**The outward shift of the neighbours and maximum shift of a host atom of point defects in crystals that contain palladium, calculated**

For 8 point defects in crystals that contain palladium, the table shows outward shift of the neighbours and maximum shift of a host atom. These are results of SevenNet-0 calculations run in SevenNet 0.13.0.

```json
[
  {"crystal": "PdPtTeS", "crystal structure": "Pmm2", "defect": "Te vacancy, cell of 31 atoms", "mean outward shift of neighbours (Å)": 0.231, "max. shift of a host atom (Å)": 0.414},
  {"crystal": "PdSe2", "crystal structure": "Pa-3", "defect": "Se-on-Pd antisite, cell of 24 atoms", "mean outward shift of neighbours (Å)": 0.190, "max. shift of a host atom (Å)": 0.213},
  {"crystal": "Ni7PdSi4Ge4", "crystal structure": "Pm", "defect": "Pd-on-Ge antisite (next to 6 Ni and 2 Si), cell of 32 atoms", "mean outward shift of neighbours (Å)": 0.073, "max. shift of a host atom (Å)": 0.248},
  {"crystal": "Al2Pd", "crystal structure": "antifluorite", "defect": "Al vacancy, cell of 47 atoms", "mean outward shift of neighbours (Å)": 0.057, "max. shift of a host atom (Å)": 0.057},
  {"crystal": "CuPd2Sn", "crystal structure": "P4/mmm", "defect": "Sn-on-Pd antisite, cell of 32 atoms", "mean outward shift of neighbours (Å)": 0.053, "max. shift of a host atom (Å)": 0.220},
  {"crystal": "Ni2Pd", "crystal structure": "CdI2 type", "defect": "Ni-on-Pd antisite, cell of 27 atoms", "mean outward shift of neighbours (Å)": -0.025, "max. shift of a host atom (Å)": 0.030},
  {"crystal": "Cu3Pd", "crystal structure": "P4/mmm", "defect": "Cu vacancy (site 1 of 2), −2% biaxial strain in the (001) plane, cell of 31 atoms", "mean outward shift of neighbours (Å)": -0.025, "max. shift of a host atom (Å)": 0.054},
  {"crystal": "Hf2Pd", "crystal structure": "I4/mmm", "defect": "Hf vacancy, cell of 26 atoms", "mean outward shift of neighbours (Å)": -0.026, "max. shift of a host atom (Å)": 0.209}
]
```

Crystals with a larger maximum shift of a host atom mostly have a larger outward shift of the neighbours as well. Not every pair follows the tendency. The Hf vacancy in Hf2Pd has a larger maximum shift of a host atom than the Ni-on-Pd antisite in Ni2Pd (0.209 Å and 0.030 Å), but its outward shift of the neighbours is smaller (−0.026 Å and −0.025 Å).